## Shear modulus, bulk modulus and minimum optical phonon frequency of crystals of space group C222

The table lists shear modulus, bulk modulus and minimum optical phonon frequency for 14 crystals of space group C222, all calculated with PET-MAD-S 1.6 in UPET 0.3.1.

| crystal | shear modulus (GPa) | bulk modulus (GPa) | min. optical phonon at Γ (cm⁻¹) |
|---|---|---|---|
| ZnGa8Pt | 15.71 | 71.0 | 18.1 |
| CuAgSn8 | 9.67 | 51.6 | 27.1 |
| In8CuAu | 9.83 | 53.0 | 27.8 |
| CuPdSn8 | 14.77 | 54.2 | 30.9 |
| SiGeSn2 | 15.41 | 64.4 | 41.2 |
| Al8Cu3Ru | 24.42 | 111.7 | 53.4 |
| Ta2WGe6 | 111.82 | 150.7 | 105.2 |
| Ti2NbGe6 | 87.67 | 117.0 | 106.9 |
| Ti2VGe6 | 85.74 | 117.4 | 107.0 |
| Ta2NbGe6 | 115.59 | 139.8 | 112.5 |
| HfNb3Si8 | 118.72 | 152.4 | 114.2 |
| Ta2VSi6 | 138.64 | 169.3 | 127.8 |
| W2MoSi6 | 148.38 | 200.6 | 150.3 |
| V3Si4As2 | 116.60 | 156.7 | 150.5 |

At the top of the range, W2MoSi6 reaches a shear modulus of 148.38 GPa. At the bottom stands CuAgSn8 with 9.67 GPa. Crystals with a higher bulk modulus mostly have a higher shear modulus as well, though not without exceptions. Against the trend, the shear modulus of Ta2WGe6 (111.82 GPa) is lower than that of Ta2NbGe6 (115.59 GPa), even though the bulk modulus of Ta2WGe6 is higher, 150.7 GPa against 139.8 GPa. On average, the shear modulus is 14.67 GPa for the 4 crystals that contain copper and 95.43 GPa for the others.